**Calculated minimum direct gaps of crystals that contain cadmium**

This table holds calculated minimum direct gaps of 12 crystals that contain cadmium. Method: HSE06, program: VASP. All geometries come from an earlier relaxation with PBE. Unlike the other columns, mean atomic mass needs no calculation beyond the formula.

| crystal | minimum direct gap (eV) | mean atomic mass (u) |
|---|---|---|
| Cd2HgTe2S (P3m1) | 0.4 | 118.8 |
| HgCdSe2 (P3m1) | 0.5 | 117.7 |
| Cd2HgTe2Se (P3m1) | 0.6 | 126.6 |
| BeCdHgTe3 (P3m1) | 1.1 | 117.5 |
| ZnCd2Te2Se (P3m1) | 1.2 | 104.1 |
| CdSnSeS (Pmm2) | 1.6 | 85.5 |
| MgCd2Te3 (P3m1) | 1.8 | 105.3 |
| La2CdSe4 (I-42d) | 1.9 | 100.9 |
| CdSnSe2 (P3m1) | 1.9 | 97.3 |
| BeCdTeSe (P3m1) | 2.1 | 82.0 |
| TiCd2GeO6 (R3) | 3.9 | 44.1 |
| Cd2B2O5 (P-1) | 4.2 | 36.3 |

Where the minimum direct gap is larger, the mean atomic mass is usually lower. La2CdSe4 does not fit this trend. Its minimum direct gap is larger than that of CdSnSeS (1.9 eV against 1.6 eV), yet its mean atomic mass is higher (100.9 u against 85.5 u). Of all crystals here, Cd2B2O5 has the largest minimum direct gap and Cd2HgTe2S the smallest. The 4 crystals that contain mercury have a mean minimum direct gap of 0.7 eV, the others one of 2.3 eV.